### Comparing substitution energy, distance to the site's neighbours and change in volume per atom across point defects in crystals that contain potassium

Here we look at 18 point defects in crystals that contain potassium. Their substitution energy, distance to the site's neighbours and change in volume per atom were calculated with MACE-MPA-0, using MACE 0.3.16, and are given in the table.

```
crystal     crystal structure                                                               defect  substitution energy (eV)  mean distance to neighbours (Å)  change in volume (%)
KAlSiO4                  P31c                                           Ga-doped, cell of 42 atoms                     4.822                            1.838                 2.337
KSrNbPO6                F-43m                                           Ta-doped, cell of 40 atoms                    -0.769                            2.019                 0.163
K2BiSbO6                   R3                                           Sn-doped, cell of 40 atoms                     0.742                            2.116                 0.298
KMgF3        cubic perovskite                                           Sb-doped, cell of 35 atoms                     6.299                            2.247                 6.822
KZn2BCl2O3                R32                                           Se-doped, cell of 36 atoms                     2.904                            2.273                 0.005
KFeTe2                   C2/c    Co-doped, +3% biaxial strain in the (010) plane, cell of 32 atoms                     0.133                            2.496                -0.301
K2Mg2SbAs                C2/c                                            S-doped, cell of 24 atoms                    -0.992                            2.689                -0.143
KNaLi2Se2                P4mm                                           Br-doped, cell of 24 atoms                    -0.043                            2.758                 2.705
KAuC2N2                   R-3                                           Ba-doped, cell of 36 atoms                    -2.076                            2.825                 2.241
K2TaNbO6                Fm-3m                                           Na-doped, cell of 30 atoms                     0.161                            2.838                -0.599
KNbO3                    P4mm                                           Rb-doped, cell of 40 atoms                     0.414                            2.924                 0.785
KLaHf2O6                I-42m                                           Na-doped, cell of 40 atoms                     0.111                            3.154                -0.564
KBiTe2                   R-3m  P-doped, −0.8% biaxial strain in the (0001) plane, cell of 28 atoms                     1.383                            3.186                -0.866
KZnP                 P6_3/mmc   Ca-doped, −1% biaxial strain in the (0001) plane, cell of 24 atoms                    -0.349                            3.332                -3.689
KBa2AsBr2               P-6m2                                           Ca-doped, cell of 24 atoms                     0.276                            3.376                -2.318
K2Te             antifluorite                                           Sb-doped, cell of 24 atoms                     2.163                            3.554                 1.109
K4HgP2                   R-3m                                           Rb-doped, cell of 28 atoms                     0.126                            3.670                 1.036
K                         bcc                                           Sr-doped, cell of 32 atoms                     0.421                            4.526                -1.277
```

The substitution energy and the change in volume per atom do not seem to be connected in any clear way here. The highest substitution energy we found belongs to Sb-doped KMgF3, at 6.299 eV. The lowest belongs to Ba-doped KAuC2N2, at -2.076 eV. For these neutral defects, the energies assume that atoms are exchanged with the pure elements.